## Table of bulk modulus and formation energy for crystals that contain antimony

Below are 10 crystals that contain antimony. For each, the bulk modulus and formation energy were calculated with PBE, using VASP.

```
crystal	structure	bulk modulus (GPa)	formation energy (eV/atom)
HgSbAsO6	P312	111	-1.07
In4Sb3As	P-43m	39	-0.14
Al4Sb3As	P-4m2	53	-0.22
AlIn2SbAs2	Imm2	50	-0.22
Ca6SbAsN2	Fm-3m	59	-1.09
GaIn2Sb3	Imm2	39	-0.13
Ba2LaSbO6	Fm-3m	119	-2.61
CoSb3	Im-3	85	-0.18
Al3SbP2	P3m1	67	-0.40
Ba2AlSbO6	P4/mmm	135	-2.37
```

The formation energy reaches its maximum for GaIn2Sb3 and its minimum for Ba2LaSbO6. The two values are −0.13 eV/atom and −2.61 eV/atom. On the whole, the bulk modulus is lower where the formation energy is higher. This is a tendency, not a law. Compare CoSb3 and Ca6SbAsN2. The formation energy of CoSb3 is higher, at −0.18 eV/atom against −1.09 eV/atom. Yet its bulk modulus is higher: 85 GPa against 59 GPa. On average, the formation energy is −2.02 eV/atom for the 3 crystals that contain oxygen, and −0.34 eV/atom for the rest. The crystals HgSbAsO6 and Ca6SbAsN2 have almost equal formation energy (−1.07 eV/atom and −1.09 eV/atom). Yet their bulk modulus is clearly different (111 GPa and 59 GPa).